### Table of distance to the site's neighbours and maximum gap near the Fermi level for germanium-doped crystals

We calculated the distance to the site's neighbours and maximum gap near the Fermi level of 9 germanium-doped crystals with PBEsol, using GPAW, and collected the results in this table.

```
crystal    crystal structure                                                               defect  mean distance to neighbours (Å)  max. gap near the Fermi level (eV)
K3Ag3As2                R-3m                                           Ge-doped, cell of 32 atoms                            2.553                                 0.7
Ga3AlAs4               P-4m2    Ge-doped, +1% biaxial strain in the (001) plane, cell of 32 atoms                            2.511                                 0.4
AlGa2As3               I-4m2  Ge-doped, −1.2% biaxial strain in the (001) plane, cell of 30 atoms                            2.490                                 0.6
Al4SbAs2P                 Pm                                           Ge-doped, cell of 32 atoms                            2.466                                 0.6
Al2GaAs3                P3m1                                           Ge-doped, cell of 24 atoms                            2.458                                 0.9
Al2AsP                   R3m   Ge-doped, −1% biaxial strain in the (0001) plane, cell of 28 atoms                            2.424                                 1.2
Al2InP3                I-4m2                                           Ge-doped, cell of 30 atoms                            2.394                                 1.4
ZnHgSiSe4                I-4                                           Ge-doped, cell of 35 atoms                            2.392                                 0.9
BP               zinc blende                                           Ge-doped, cell of 32 atoms                            2.058                                 1.1
```

Among these, Ge-doped Al2InP3 has the largest maximum gap near the Fermi level (1.4 eV) and Ge-doped Ga3AlAs4 has the smallest maximum gap near the Fermi level (0.4 eV). Crystals with a larger distance to the site's neighbours tend to have a smaller maximum gap near the Fermi level. Ge-doped Al2AsP doesn't follow this tendency: its distance to the site's neighbours is larger than that of Ge-doped ZnHgSiSe4 (2.424 Å against 2.392 Å), yet its maximum gap near the Fermi level is larger (1.2 eV against 0.9 eV). The same happens with Ge-doped Al2InP3 and Ge-doped BP: Ge-doped Al2InP3 has the larger distance to the site's neighbours, 2.394 Å versus 2.058 Å, while its maximum gap near the Fermi level is larger, 1.4 eV versus 1.1 eV. The mean maximum gap near the Fermi level is 0.7 eV across the 6 crystals that contain arsenic, compared with 1.1 eV across the others. With a distance to the site's neighbours of 2.394 Å for Ge-doped Al2InP3 and 2.392 Å for Ge-doped ZnHgSiSe4, the two are almost level, yet their values of maximum gap near the Fermi level differ clearly, at 1.4 eV and 0.9 eV.